Crystals of space group Cmcm: calculated net spin moments per atom

This table collects HSE06 results for the net spin moments per atom of 9 crystals of space group Cmcm. I performed the calculations with VASP. All structures were relaxed with PBEsol prior to the calculations reported here. The mean atomic mass is taken from the formula of each crystal and does not come from the computations.

\begin{tabular}{lrr}
\hline
crystal & net moment per atom (μB) & mean atomic mass (u) \\
\hline
NaFeF3 & 0.80 & 27 \\
MnTe & 0.00 & 91 \\
NdCN2F & 0.60 & 41 \\
NaCoF3 & 0.60 & 28 \\
VTe & 0.00 & 89 \\
MnSeO4 & 0.83 & 33 \\
NiSO4 & 0.33 & 26 \\
NiCN2 & 0.00 & 25 \\
GdCN2F & 1.40 & 43 \\
\hline
\end{tabular}

The 4 crystals that contain fluorine have a mean net spin moment per atom of 0.85 μB, against 0.23 μB for the rest. No consistent trend links the mean atomic mass to the net spin moment per atom among these crystals.